# Computed density and volume per atom of selected crystals of space group C2/m that contain tin

We calculated the density and volume per atom of 15 crystals of space group C2/m that contain tin with MACE-MPA-0, using MACE 0.3.16. The results are collected in the table. Unlike the other columns, the mean atomic mass is taken from the formula, not from the calculations.

```
crystal      mean atomic mass (u)  density (g/cm³)  volume per atom (Å³)
Al2Ga2SnO8                  33.85              4.9                11.563
VMoSn2S8                    53.40              4.1                21.856
Ge3Sn2Te5                  109.33              6.2                29.210
Si3SnO8                     27.58              5.0                 9.107
BaSn2PbS4                   88.77              5.2                28.134
SnPb3Te2Se2                144.18              7.4                32.159
AuPd3Sn4                   123.88              9.6                21.509
Mg6ZnSnSe8                  60.11              4.6                21.641
Ni3Cu2Sn2                   77.23              7.9                16.241
HfSnO4                      60.20              7.1                14.162
SnPbTe2                    145.28              7.1                34.111
Sn4TeSeS2                   93.19              5.6                27.629
Mg3SnPb2Se6                 89.99              5.9                25.180
Ge2Sn                       87.99              5.4                27.024
Pd3Sn4                     113.44              8.9                21.206
```

If one sorts the crystals by mean atomic mass, the density mostly increases along with it: a higher mean atomic mass tends to come with a higher density. Compare Ge3Sn2Te5 with Ni3Cu2Sn2. The mean atomic mass of Ge3Sn2Te5 is higher (109.33 u against 77.23 u), while its density is lower (6.2 g/cm³ against 7.9 g/cm³), contrary to the tendency. Although the atoms of Ge3Sn2Te5 are heavier than those of Ni3Cu2Sn2, Ge3Sn2Te5 is the less dense crystal. This is explained by the space its atoms occupy: the volume per atom is 29.210 Å³ for Ge3Sn2Te5 and 16.241 Å³ for Ni3Cu2Sn2. Since density is mean atomic mass over volume per atom, the larger volume outweighs the heavier atoms. Another such case is Sn4TeSeS2 compared with HfSnO4. The mean atomic mass of Sn4TeSeS2, 93.19 u, is higher than the 60.20 u found for HfSnO4, yet the density of Sn4TeSeS2 (5.6 g/cm³) is lower than that of HfSnO4 (7.1 g/cm³). Sn4TeSeS2 has the heavier atoms and still the lower density. The volume per atom explains this fully: 27.629 Å³ for Sn4TeSeS2, against 14.162 Å³ for HfSnO4. With density given by mean atomic mass over volume per atom, the volume difference wins. The mean atomic mass hardly differs between Mg6ZnSnSe8 (60.11 u) and HfSnO4 (60.20 u), while the density does: 4.6 g/cm³ for Mg6ZnSnSe8, 7.1 g/cm³ for HfSnO4. The mean density is 5.0 g/cm³ for the 3 crystals that contain sulfur and 6.7 g/cm³ for all others. Of the crystals in the table, AuPd3Sn4 has the highest density (9.6 g/cm³) and VMoSn2S8 the lowest (4.1 g/cm³).